This table contains calculated values of elastic constant C33 and elastic constant C11 for 10 crystals of three elements. The calculations used PET-OMat-S and were carried out in UPET. The column for mean atomic mass is derived from the composition alone.

```
crystal   structure  mean atomic mass (u)  C33 (GPa)  C11 (GPa)
Si6SnC7       I-4m2                    27      343.6        439
LiYS2          R-3m                    40       71.5        112
Sc2AsN         P3m1                    45      139.2         91
WMoO6        P6/mmm                    47      502.4        346
HfVO4        I4_1md                    49      365.9        433
Sr2CuS3         P-6                    56       41.1         38
Ti3NbCu2     P4/mmm                    61      147.2        138
Al5PtRh4       P4/m                    74      225.9        296
Ni2SbAs       P-6m2                    79      173.9        158
TaNbCo4       P-6m2                    85      348.8        370
```

Of all entries, Si6SnC7 has the highest elastic constant C11, 439 GPa, and Sr2CuS3 the lowest, 38 GPa. In general, where the elastic constant C11 is higher, the elastic constant C33 is higher too. Compare Si6SnC7 (elastic constant C11 439 GPa, elastic constant C33 343.6 GPa) with WMoO6 (elastic constant C11 346 GPa, elastic constant C33 502.4 GPa). Here the crystal with the higher elastic constant C11 has the lower elastic constant C33.